Here we have 12 crystals that contain tantalum, and the table gives their Debye temperature, Poisson's ratio and mean nearest-neighbour distance as we calculate them with PBEsol in Quantum ESPRESSO. Unlike the other columns, the mean atomic mass follows from the formula rather than from the calculations.

| crystal | structure | elastic Debye temperature (K) | Poisson's ratio | mean atomic mass (u) | mean nearest-neighbour distance (Å) |
|---|---|---|---|---|---|
| TiTa2B6 | R-3m | 792.84 | 0.179 | 53 | 1.970 |
| Ta2VB6 | R-3m | 749.82 | 0.210 | 53 | 1.953 |
| Ta2NbCN2 | P-6m2 | 619.68 | 0.232 | 82 | 2.216 |
| TaSi2 | P6_222 | 550.88 | 0.193 | 79 | 2.564 |
| TaAl3 | I4/mmm | 521.93 | 0.187 | 65 | 2.734 |
| TaAl6W | Cmmm | 492.62 | 0.225 | 66 | 2.691 |
| TaMoN | P3m1 | 409.52 | 0.338 | 97 | 2.119 |
| TiTa2Ru3 | P4/mmm | 356.28 | 0.344 | 119 | 2.678 |
| BaTaSbO6 | P312 | 329.25 | 0.316 | 60 | 2.078 |
| TaGaPt | half-Heusler | 298.81 | 0.327 | 149 | 2.595 |
| TaW | Fd-3m | 287.03 | 0.352 | 182 | 2.775 |
| Rb2KTaO8 | I-42m | 228.70 | 0.319 | 43 | 1.854 |

If we scan the Debye temperature column, TiTa2B6 comes out on top and Rb2KTaO8 ends up at the bottom. The table shows a clear tendency. Crystals whose Poisson's ratio is higher mostly have a Debye temperature that is lower. Take TiTa2Ru3 and Rb2KTaO8. The Poisson's ratio of TiTa2Ru3 is higher, 0.344 against 0.319, but its Debye temperature, 356.28 K, is higher than that of Rb2KTaO8, 228.70 K.